Calculations with r2SCAN in VASP 6.6.1 yield the band gaps of 10 crystals that contain oxygen, which the table collects. The crystal structures had been relaxed beforehand with PBE. Unlike the other columns, the mean atomic mass is taken from the formula, not from the calculations.

| crystal | structure | band gap (eV) | mean atomic mass (u) |
|---|---|---|---|
| Y2Te2O | P-6m2 | 0.86 | 90 |
| La3Mo2N3O4 | Immm | 0.00 | 60 |
| BaTi2PbO6 | Pmm2 | 2.50 | 54 |
| MgOsO3 | R-3 | 0.00 | 53 |
| LaTiSO2 | P4/mmm | 0.00 | 50 |
| NbFeSn2O6 | Pmm2 | 0.55 | 48 |
| Sr3Zr2O7 | I4/mmm | 3.72 | 46 |
| ZrSiSn2O8 | Cm | 3.57 | 40 |
| ZrGeO4 | I-4m2 | 3.36 | 38 |
| MgZnSiGeO6 | R3 | 4.14 | 29 |

On the whole, a higher mean atomic mass goes with a smaller band gap. The tendency does not hold for Y2Te2O and MgOsO3. Although Y2Te2O has a higher mean atomic mass (90 u, compared with 53 u), its band gap is larger: 0.86 eV against 0.00 eV. The 3 crystals that contain zirconium have a mean band gap of 3.55 eV, the others one of 1.15 eV.